Table of mean nearest-neighbour distance and formation energy for crystals of space group Pm that contain silicon

This table contains calculated values of mean nearest-neighbour distance and formation energy for 8 crystals of space group Pm that contain silicon. The calculations used PBEsol and were carried out in the unnamed code. Mean atomic masses are obtained from the formulas, not from the calculations. These results do not establish that all listed crystals can be made, and some of them exist only on paper.

```
crystal      mean nearest-neighbour distance (Å)  mean atomic mass (u)  formation energy (eV/atom)
Pt3RuSiGe3                                 2.449                116.54                     -0.5477
CoIr3Si4                                   2.353                 93.49                     -0.6920
Si5GeSb8                                   2.624                 84.80                      0.3728
NiAuPd2Si4                                 2.385                 72.61                     -0.4111
Co2IrRuSi4                                 2.324                 65.44                     -0.6443
Ni4SiGe3                                   2.308                 60.09                     -0.4204
Ni3MoSi2Ge2                                2.353                 59.18                     -0.3256
Ni8Si5Ge3                                  2.285                 51.74                     -0.4969
```

- Crystals with a larger mean nearest-neighbour distance mostly have a higher mean atomic mass as well.
- Compare NiAuPd2Si4 (mean nearest-neighbour distance 2.385 Å, mean atomic mass 72.61 u) with CoIr3Si4 (mean nearest-neighbour distance 2.353 Å, mean atomic mass 93.49 u). Here the crystal with the larger mean nearest-neighbour distance has the lower mean atomic mass.
- Of all entries, Si5GeSb8 has the largest mean nearest-neighbour distance, 2.624 Å, and Ni8Si5Ge3 the smallest, 2.285 Å.